Electron affinity and band gap computed for films with (110) faces

For 6 films with (110) faces, the electron affinity and band gap were calculated with MS2 in GPAW 26.7.0 and are given in the table. All structures had been relaxed with r2SCAN before the values were calculated.

```
crystal       crystal structure             film  electron affinity (eV)  band gap (eV)
TiRhAs(110)        half-Heusler            4.1 Å                    3.83            0.4
SnC(110)            zinc blende  5.4 Å, H-capped                    2.42            2.4
AlN(110)            zinc blende            6.2 Å                    3.00            2.8
LiGaSe2(110)              I-42d           10.4 Å                    3.42            2.8
Li2Se(110)         antifluorite           17.0 Å                    1.83            3.6
LiCl(110)             rock salt            7.2 Å                    1.36            5.7
```

The electron affinity ranges from 1.36 eV for LiCl(110) to 3.83 eV for TiRhAs(110). The band gap mostly decreases as the electron affinity increases. This does not hold for LiGaSe2(110) and SnC(110). The electron affinity of LiGaSe2(110) is larger, 3.42 eV against 2.42 eV, while its band gap is larger, 2.8 eV against 2.4 eV. Averaged over the 3 crystals that contain lithium, the electron affinity is 2.20 eV. Over the other crystals it is 3.08 eV.